Crystals of space group Immm: computed longitudinal speed of sound, Debye temperature and density

PET-OMat-S calculations with UPET were performed for 10 crystals of space group Immm, and the resulting longitudinal speed of sound, Debye temperature and density are given in the table.

```
crystal    longitudinal speed of sound (km/s)  elastic Debye temperature (K)  density (g/cm³)
Sc2InN3                                   7.7                            648            5.678
HfTi2N3                                   7.3                            629            8.412
Ta2NbC3                                   6.7                            561           12.023
Ta6NbC7                                   6.4                            538           13.309
AlRu3                                     6.3                            471            9.972
Co3Ir2                                    4.9                            405           14.904
Ni2W3                                     4.6                            301           15.740
MnFeNiPt5                                 4.2                            319           16.441
Lu2Se3                                    3.4                            214            7.039
CdPb2Se3                                  3.1                            179            7.570
```

The highest density is found for MnFeNiPt5 (16.441 g/cm³), the lowest for Sc2InN3 (5.678 g/cm³). The longitudinal speed of sound and the density of the listed crystals do not appear to be correlated in any clear way.